Listed below are the electron affinity and minimum direct gap of 11 sheets that contain sulfur. All values were calculated at the PBEsol+D3(BJ) level, with GPAW used throughout. The calculations were based on structures relaxed in advance with PBE+D3(BJ).

```
crystal              form  electron affinity (eV)  minimum direct gap (eV)
As2S3        single layer                     3.2                    2.200
Bi2Se2S      single layer                     4.8                    1.257
GaIn3Se3S    single layer                     4.5                    1.706
Bi2Sb2Te3S3      2 layers                     4.7                    0.470
ZnPS3        single layer                     3.8                    2.455
Sb2S3        single layer                     4.7                    1.300
InS              3 layers                     4.1                    1.754
CaBiS2F          2 layers                     4.5                    0.441
Ga2SeS           2 layers                     4.0                    1.736
BiSbS3       single layer                     5.2                    1.225
Sb4Se3S3         2 layers                     5.1                    0.338
```

Crystals with a larger minimum direct gap tend to have a smaller electron affinity. Not every pair fits. For Bi2Se2S the minimum direct gap is 1.257 eV and the electron affinity is 4.8 eV. For CaBiS2F they are 0.441 eV and 4.5 eV. The electron affinity of Bi2Se2S is larger, although its minimum direct gap is larger. Averaged over the 4 crystals that contain antimony, the electron affinity is 4.9 eV. For the remaining crystals, the average is 4.1 eV. The extremes of the electron affinity are given by BiSbS3 with 5.2 eV at the upper end and by As2S3 with 3.2 eV at the lower end.